Data set: minimum direct gap and effective electron mass of crystals of four elements

Here we report the minimum direct gap and effective electron mass for 10 crystals of four elements, all calculated with PBE using GPAW 26.7.0. A prior relaxation with r2SCAN provides the crystal structures for these calculations.

```
crystal             minimum direct gap (eV)  electron mass (mₑ)
MgCd2HgS4 (P3m1)                       0.80                0.11
Li2HgSiTe4 (I-42m)                     0.90                0.13
Zn2Cd3HgS6 (Cm)                        0.94                0.12
MgCd2SnS4 (P3m1)                       1.43                0.82
BaSrTi2O6 (I4mm)                       1.86                0.60
BaSrTi2O6 (P4/mmm)                     1.92                0.58
SrCaTi2O6 (Amm2)                       2.47                0.66
Sr2HfTiO6 (Pmm2)                       2.65                1.31
MgZnGe2O6 (C2/c)                       2.66                0.31
MgTi2ZnO6 (C2/c)                       3.57                2.30
```

- At 2.30 mₑ, the effective electron mass of MgTi2ZnO6 is the largest in the table. MgCd2HgS4 sits at the other end with 0.11 mₑ.
- The effective electron mass and the minimum direct gap tend to rise together: a larger effective electron mass usually comes with a larger minimum direct gap.
- MgCd2SnS4 breaks the pattern relative to MgZnGe2O6. Its effective electron mass is larger (0.82 mₑ against 0.31 mₑ), while its minimum direct gap is smaller (1.43 eV against 2.66 eV).
- For the 3 crystals that contain mercury, the effective electron mass averages 0.12 mₑ, compared with 0.94 mₑ for the rest.